Crystals with the Heusler structure: mean nearest-neighbour distance, bulk modulus and Fermi velocity

This table covers 10 crystals with the Heusler structure. It shows mean nearest-neighbour distance, bulk modulus and Fermi velocity. Each value is a PBEsol result from VASP 6.6.1.

```
crystal,mean nearest-neighbour distance (Å),bulk modulus (GPa),mean Fermi velocity (×10⁵ m/s)
AlGaNi2,2.482,177,7.233
TiZnNi2,2.508,179,3.505
GaCo2Re,2.514,242,1.726
ScGaNi2,2.582,148,4.762
Al2NiMo,2.589,168,3.800
LiAl2Pt,2.614,134,10.006
TiAlAu2,2.760,157,4.320
HfInAg2,2.886,125,7.052
NaLi2Pb,3.007,24,6.497
LaMgAg2,3.090,64,4.170
```

As a rule, a higher bulk modulus goes with a smaller mean nearest-neighbour distance. Some crystals may not follow it. GaCo2Re goes against this. Its bulk modulus is higher than that of AlGaNi2, 242 GPa against 177 GPa. Yet its mean nearest-neighbour distance is larger: 2.514 Å against 2.482 Å. The largest mean nearest-neighbour distance belongs to LaMgAg2 (3.090 Å). The smallest mean nearest-neighbour distance belongs to AlGaNi2 (2.482 Å).